### Substitution energy, maximum atomic spin moment, change in volume per atom and gap between filled and empty levels computed for point defects in crystals that contain indium

For 8 point defects in crystals that contain indium we calculated the substitution energy, maximum atomic spin moment, change in volume per atom and gap between filled and empty levels with HSE06, using the unnamed code, and the results are collected in the table below.

```
crystal    crystal structure                      defect  substitution energy (eV)  max. spin moment of an atom (μB)  change in volume (%)  gap between filled and empty levels (eV)
In2S3                   R-3c  Fe-doped, cell of 40 atoms                     0.608                              4.04                 -1.17                                      1.60
InGaZnO4                 R3m  Cr-doped, cell of 28 atoms                    -1.431                              2.69                 -2.40                                      3.11
In2O3                   R-3c  Li-doped, cell of 30 atoms                     4.584                              0.63                  0.33                                      0.93
Mg2InPN4              Pmn2_1  Hg-doped, cell of 64 atoms                     3.462                              0.45                  0.57                                      1.03
InAgSe2O8               C2/m   F-doped, cell of 48 atoms                    -0.050                              0.45                 -2.58                                      1.56
In2Si2O7                C2/m  Ge-doped, cell of 33 atoms                     2.593                              0.28                 -1.00                                      1.09
In2Ge2O7                C2/m  Bi-doped, cell of 33 atoms                     4.466                              0.26                  2.45                                      1.16
InBiO3                   R3c  Ge-doped, cell of 40 atoms                     0.871                              0.19                 -0.02                                      2.02
```

- The substitution energy tends to follow the change in volume per atom, being higher for most crystals whose change in volume per atom is larger.
- A counterexample is Cr-doped InGaZnO4, whose change in volume per atom (-2.40 %) is larger than that of F-doped InAgSe2O8 (-2.58 %) but whose substitution energy (-1.431 eV) is lower than the value for F-doped InAgSe2O8 (-0.050 eV).
- The highest substitution energy in the table belongs to Li-doped In2O3, at 4.584 eV, while Cr-doped InGaZnO4 has the lowest, at -1.431 eV.

Defect energies are given for neutral defects, with the pure elements as the source and sink of atoms.